# Worked example: Debye temperature, elastic constant C44 and elastic constant C11 for crystals of space group I4mm

The Debye temperature, elastic constant C44 and elastic constant C11 of 12 crystals of space group I4mm are given below. These values come from calculations with SevenNet-l3i5 in SevenNet 0.13.0.

```
crystal      elastic Debye temperature (K)  C44 (GPa)  C11 (GPa)
CoNiMoSi6                            400.4         72     189.48
BaFe2AsP                             302.3         35     154.90
TiWGe                                342.1         81     248.77
Zr4Ti4Ag3Au                          253.2         38     161.83
HfNb2V2N5                            483.2         40     415.39
CoNiIrSi6                            322.3         48     209.24
CoNiRu                               437.5        158     381.68
VWGe                                 264.9         59     257.97
BaSrIrO4                             346.0         39     209.63
HfTi2CN2                             642.6        136     474.02
LaTiAgO4                             337.8         25     218.25
TaNbCrC3                             605.5        101     542.08
```

Of all the crystals, HfTi2CN2 has the highest Debye temperature, with 642.6 K. At the other end stands Zr4Ti4Ag3Au, with 253.2 K. Next we compare the Debye temperature with the elastic constant C11. Crystals with a higher Debye temperature mostly have a higher elastic constant C11 as well. An example against the trend is CoNiMoSi6 compared with VWGe. With 400.4 K against 264.9 K, CoNiMoSi6 has the higher Debye temperature. Its elastic constant C11, however, is lower: 189.48 GPa against 257.97 GPa.